Crystals of space group P4/mmm compared by elastic constant C33 and shear modulus

For 9 crystals of space group P4/mmm, the elastic constant C33 and shear modulus were calculated with PBE using Quantum ESPRESSO 7.5, and the results are collected below.

| crystal | C33 (GPa) | shear modulus (GPa) |
|---|---|---|
| ScAlN2 | 372.7 | 168.43 |
| ZrTiN2 | 551.2 | 164.38 |
| ScGaN2 | 295.3 | 128.69 |
| ScBN2 | 326.3 | 124.10 |
| ZrHfPb2O6 | 305.6 | 81.62 |
| MnPd | 165.2 | 51.46 |
| TiNiSi2 | 265.4 | 42.92 |
| NaLaSbI | 60.4 | 18.43 |
| Rb2IBr | 28.8 | 5.65 |

The shear modulus ranges from 5.65 GPa for Rb2IBr up to 168.43 GPa for ScAlN2. In general, where the shear modulus is higher, the elastic constant C33 is higher too, with some exceptions. ScAlN2 and ZrTiN2 go against this: ScAlN2 has a shear modulus of 168.43 GPa and ZrTiN2 one of 164.38 GPa, but the elastic constant C33 is 372.7 GPa for ScAlN2 and 551.2 GPa for ZrTiN2, so that of ScAlN2 is lower. In the series ScBN2 124.10 GPa, ScAlN2 168.43 GPa, ScGaN2 128.69 GPa, only one element changes, moving down its group, but the shear modulus follows no single direction. Averaged over the 4 crystals that contain nitrogen, the shear modulus is 146.40 GPa. For the rest it is 40.02 GPa.